This table holds calculated shear modulus, minimum direct gap and bulk modulus for 11 crystals that contain arsenic. The method was r2SCAN, run in the unnamed plane-wave code.

<table>
<tr><th>crystal</th><th>shear modulus (GPa)</th><th>minimum direct gap (eV)</th><th>bulk modulus (GPa)</th></tr>
<tr><td>FeAs2 (Pnnm)</td><td>127.00</td><td>0.686</td><td>150.35</td></tr>
<tr><td>Mg2Sb3AsO12 (Cmm2)</td><td>112.98</td><td>1.851</td><td>192.00</td></tr>
<tr><td>FeAsI (Pmn2_1)</td><td>63.09</td><td>0.910</td><td>81.84</td></tr>
<tr><td>Al2GaAs2P (P3m1)</td><td>48.13</td><td>1.873</td><td>79.52</td></tr>
<tr><td>Sc6AsN5 (P31m)</td><td>40.37</td><td>2.150</td><td>124.27</td></tr>
<tr><td>Sr2Ca2As2O (Imm2)</td><td>36.03</td><td>1.573</td><td>53.38</td></tr>
<tr><td>GaIn3As2P2 (R3m)</td><td>34.70</td><td>0.459</td><td>65.63</td></tr>
<tr><td>GaInAs2 (P3m1)</td><td>34.67</td><td>0.174</td><td>61.42</td></tr>
<tr><td>MgSiAs2 (I-42d)</td><td>32.33</td><td>1.526</td><td>65.68</td></tr>
<tr><td>AlIn3Sb3As (R3m)</td><td>26.03</td><td>0.397</td><td>49.66</td></tr>
<tr><td>RbPb2AsBr2 (P-6m2)</td><td>13.23</td><td>0.415</td><td>29.42</td></tr>
</table>

In most pairs of crystals, the one with the higher bulk modulus also has the higher shear modulus. Check MgSiAs2 and Sr2Ca2As2O for yourself. MgSiAs2 has the higher bulk modulus (65.68 GPa, against 53.38 GPa for Sr2Ca2As2O), yet its shear modulus (32.33 GPa) is lower than that of Sr2Ca2As2O (36.03 GPa). The bulk modulus is highest for Mg2Sb3AsO12 and lowest for RbPb2AsBr2. The values are 192.00 GPa and 29.42 GPa.